**Films that contain tungsten compared by density of states near the Fermi level and work function**

The table collects LDA results from VASP for the density of states near the Fermi level and work function of 11 films that contain tungsten. All crystal structures are relaxed beforehand with r2SCAN.

```
crystal        crystal structure    film  DOS within 0.2 eV of the Fermi level (states/eV per atom)  work function (eV)
NiW(110)                  P4/mmm   3.7 Å                                                       1.32                4.69
WMo2(0001)             CdI2 type   5.4 Å                                                       1.15                4.23
AuW(110)               CsCl type  18.1 Å                                                       1.07                5.39
TaW(010)                    Cmme   6.9 Å                                                       1.02                5.07
IrW(001)                    Pmma   9.6 Å                                                       0.86                5.44
ReW3(010)                   Immm   6.6 Å                                                       0.81                5.12
WMoSi3Ge(010)               Amm2   6.8 Å                                                       0.75                4.55
Ta2W2Mo3(110)               C2/m  13.1 Å                                                       0.71                4.73
WMo(001)                    Imma  13.3 Å                                                       0.70                4.95
VWGe4(110)                  C2/m   6.1 Å                                                       0.56                4.91
W2MoSi6(100)                C2/m  15.6 Å                                                       0.33                4.63
```

With 1.32 states/eV per atom, NiW(110) tops the table in density of states near the Fermi level, and W2MoSi6(100) comes last with 0.33 states/eV per atom. The work function and the density of states near the Fermi level show no clear relation in this table. NiW(110) and Ta2W2Mo3(110) have nearly the same work function (4.69 eV and 4.73 eV), but their density of states near the Fermi level differs clearly (1.32 states/eV per atom against 0.71 states/eV per atom).